### A table of crystals of space group P2/m with their mean nearest-neighbour distance and formation energy

In this exercise we examine 15 crystals of space group P2/m. The table reports their mean nearest-neighbour distance and formation energy, each calculated with rVV10 as implemented in the unnamed plane-wave code.

| crystal | mean nearest-neighbour distance (Å) | formation energy (eV/atom) |
|---|---|---|
| VSnAs2Cl2 | 2.484 | -0.5413 |
| As4Te4SeS | 2.839 | -0.0644 |
| TiCoTe4 | 2.661 | -0.3216 |
| TiIrSe4 | 2.558 | -0.6196 |
| Cd3HgO4 | 2.384 | -0.9624 |
| FePtH4O4 | 1.225 | -0.6963 |
| VSnTe4 | 2.789 | -0.1589 |
| HfSnS4 | 2.583 | -1.0404 |
| SnSeS | 2.685 | -0.3934 |
| HfPdSe4 | 2.624 | -0.6960 |
| CrCuBr4 | 2.572 | -0.8118 |
| ZrPtS4 | 2.489 | -0.9939 |
| VPtTe4 | 2.748 | -0.2480 |
| VSnSe4 | 2.584 | -0.4136 |
| MnFeH4O4 | 1.218 | -1.0773 |

In most cases, the crystals whose formation energy is higher are also those whose mean nearest-neighbour distance is larger. One exception is VSnAs2Cl2. Its formation energy of -0.5413 eV/atom exceeds the -1.0404 eV/atom of HfSnS4, while its mean nearest-neighbour distance, at 2.484 Å, is smaller than that of HfSnS4, at 2.583 Å.